## The volume per atom, formation energy and band gap on the k-point mesh of crystals that contain iron from calculations

In this section we compare 16 crystals that contain iron. With PBE+U in VASP 6.6.1, we calculate their volume per atom, formation energy and band gap on the k-point mesh, which the table lists. Gaps under 0.1 eV are given as zero. Unlike the other columns, the mean atomic mass is not a calculated result but follows from the formula.

```
crystal       structure  mean atomic mass (u)  volume per atom (Å³)  formation energy (eV/atom)  gap on the k-point mesh (eV)
EuFe6Re6           Immm                   123                 15.02                        0.16                           0.0
GdErFe4           P-3m1                    91                 16.17                       -0.06                           0.0
Gd2Fe3Cu9Sb7        P-6                    91                 18.10                       -0.06                           0.0
Eu2DyFe6Sn5        Immm                   100                 20.36                       -0.17                           0.0
Gd3FeSi3           C2/m                    87                 20.40                       -0.69                           0.0
CdFe2GeO5        P2_1/m                    42                 12.76                       -1.64                           1.2
NaFeAsO4            R-3                    31                 14.49                       -1.73                           0.2
Fe2Ag2B2O7           Cc                    35                 14.67                       -1.75                           1.5
V3FeAg2O10           Pm                    37                 14.01                       -1.80                           0.3
Cs2Li3FeO4         Ibam                    41                 15.59                       -1.86                           2.7
Li2Fe3AsO8         R-3m                    27                 10.75                       -1.88                           1.2
Fe2SiO4            Pnma                    29                 11.42                       -2.30                           2.9
BaFe2B2O7          Cmcm                    32                 13.12                       -2.50                           3.4
Sc2FeNiO6        P2_1/c                    30                 10.41                       -2.60                           0.5
Sr2Fe7F18           P-1                    34                 13.78                       -2.92                           3.3
NaGd4FeO8          Cmmm                    60                 13.22                       -2.99                           1.5
```

Cs2Li3FeO4 and Li2Fe3AsO8 have nearly the same formation energy (-1.86 eV/atom and -1.88 eV/atom), but their band gaps on the k-point mesh differ clearly (2.7 eV and 1.2 eV). Crystals with a higher formation energy tend to have a smaller band gap on the k-point mesh. Compared with Sc2FeNiO6, Cs2Li3FeO4 goes against the trend. It has a higher formation energy, -1.86 eV/atom instead of -2.60 eV/atom, and still its band gap on the k-point mesh of 2.7 eV is larger than the 0.5 eV of Sc2FeNiO6. BaFe2B2O7 and NaGd4FeO8 also break the trend. The formation energy of BaFe2B2O7 is higher (-2.50 eV/atom versus -2.99 eV/atom), yet BaFe2B2O7 has a larger band gap on the k-point mesh, 3.4 eV against 1.5 eV.